# Computed effective electron mass, density, bulk modulus and maximum zone-centre phonon frequency without LO shift, crystals that contain indium

This table holds effective electron mass, density, bulk modulus and maximum zone-centre phonon frequency without LO shift of 9 crystals that contain indium, each computed with LDA using VASP 6.6.1.

| crystal | electron mass (mₑ) | density (g/cm³) | bulk modulus (GPa) | max. phonon at Γ, no LO shift (cm⁻¹) |
|---|---|---|---|---|
| Al2Ga2InP5 (Imm2) | 0.34 | 3.69 | 85.53 | 460.5 |
| Al2In3AsP4 (R3m) | 0.09 | 4.25 | 74.71 | 449.1 |
| YInAg2S4 (I-4) | 0.26 | 4.74 | 67.28 | 323.6 |
| AlIn4As2P3 (R3m) | 0.04 | 4.87 | 69.04 | 376.7 |
| NaInF4 (R-3m) | 0.53 | 4.92 | 76.99 | 487.5 |
| InB3N4 (P-43m) | 0.92 | 5.39 | 291.71 | 1013.4 |
| ScInCu2O4 (P2/m) | 0.67 | 5.69 | 152.05 | 697.6 |
| ScInN2 (R-3m) | 0.70 | 6.72 | 210.47 | 595.9 |
| GaInN2 (P3m1) | 0.07 | 6.75 | 166.16 | 666.4 |

The bulk modulus ranges from 67.28 GPa for YInAg2S4 to 291.71 GPa for InB3N4. As a rule, though not without exceptions, a crystal with a higher bulk modulus also has a higher maximum zone-centre phonon frequency without LO shift.

The comparison between ScInN2 and ScInCu2O4 breaks the pattern. The bulk modulus is 210.47 GPa for ScInN2 and 152.05 GPa for ScInCu2O4, but the maximum zone-centre phonon frequency without LO shift of ScInN2, 595.9 cm⁻¹, is lower than the 697.6 cm⁻¹ found for ScInCu2O4. Crystals that contain nitrogen, 3 in all, show a mean bulk modulus of 222.78 GPa. For the others the mean is 87.60 GPa.